Ionisation energy, mean nearest-neighbour distance and surface energy of films that contain oxygen

Using GPAW at the PBE level, we obtained the ionisation energy, mean nearest-neighbour distance and surface energy of 11 films that contain oxygen, as listed below.

```
crystal,crystal structure,film,ionisation energy (eV),mean nearest-neighbour distance (Å),surface energy (J/m²)
Cu2O(111),Pn-3m,7.5 Å,4.9,1.8686,0.756
NaAlO2(010),Pna2_1,3.5 Å,5.3,1.8432,1.335
Mg2Ti3O8(100),C2/m,14.6 Å,5.8,1.9435,0.710
ZnO(10-10),wurtzite,11.4 Å,5.8,1.9428,0.860
TiSiO4(100),Pmn2_1,8.5 Å,6.2,1.7454,1.258
SnO2(001),rutile,8.1 Å,6.5,2.0220,1.865
LaTiTaO6(11-20),P312,7.9 Å,6.6,1.9552,1.082
PbAs2O6(11-20),P-31m,5.0 Å,6.8,1.8288,0.350
TiO2(001),C2/m,12.7 Å,6.9,1.8666,0.398
BiVO4(001),I4_1/a,5.9 Å,7.3,1.8252,0.236
SiO2(010),Pna2_1,7.1 Å,8.0,1.5997,1.843
```

In the present data, ionisation energy and surface energy vary largely independently of each other. The surface energy ranges from 0.236 J/m² for BiVO4(001) to 1.865 J/m² for SnO2(001).